Point defects in crystals that contain selenium: density of states near the Fermi level and defect formation energy

The table that follows gathers 12 point defects in crystals that contain selenium together with their density of states near the Fermi level and defect formation energy. The values are not measured but calculated, with r2SCAN+D3(BJ) as implemented in VASP.

| crystal | crystal structure | defect | DOS within 0.4 eV of the Fermi level (states/eV per atom) | defect formation energy (eV) |
|---|---|---|---|---|
| NbW3Se8 | Pmm2 | Nb-on-W antisite (site 1 of 3), cell of 24 atoms | 0.3 | −1.052 |
| Nb2WMoSe8 | Pmm2 | He interstitial, cell of 25 atoms | 0.4 | 0.592 |
| GeSeS | P-3m1 | Se vacancy, cell of 53 atoms | 0.1 | 0.609 |
| NbMoSe2S2 | P-6m2 | Mo-on-Nb antisite, cell of 24 atoms | 0.4 | 0.690 |
| TiMoTe2Se2 | P3m1 | Te vacancy (next to 3 Ti), cell of 23 atoms | 0.2 | 0.832 |
| Sb8Se3 | R-3m | Sb vacancy (site 1 of 4), cell of 43 atoms | 0.2 | 1.163 |
| PtTeSe | P-3m1 | Te interstitial, cell of 25 atoms | 0.3 | 2.809 |
| Pt5Te2Se8 | P3m1 | Pt vacancy (site 1 of 5), cell of 44 atoms | 0.3 | 2.955 |
| HfTaTeSe3 | Pm | Se vacancy (site 3 of 6), cell of 23 atoms | 0.4 | 3.172 |
| Pt3Se4S2 | P3m1 | Pt vacancy (site 3 of 3), cell of 35 atoms | 0.3 | 4.104 |
| PtSeS | P3m1 | Pt vacancy (next to 6 S), cell of 35 atoms | 0.3 | 4.568 |
| NbWSe4 | P-6m2 | Nb vacancy, cell of 53 atoms | 0.3 | 4.881 |

No crystal in the table exceeds the Nb vacancy in NbWSe4 in defect formation energy (4.881 eV), and none falls below the Nb-on-W antisite in NbW3Se8 (−1.052 eV). I can see no clear relation between defect formation energy and density of states near the Fermi level in this table. Among the crystals that contain platinum, of which there are 4, the defect formation energy averages 3.609 eV, while among the rest it averages 1.361 eV.

Each defect is taken as neutral, and atoms are exchanged with the pure elements when computing its energy.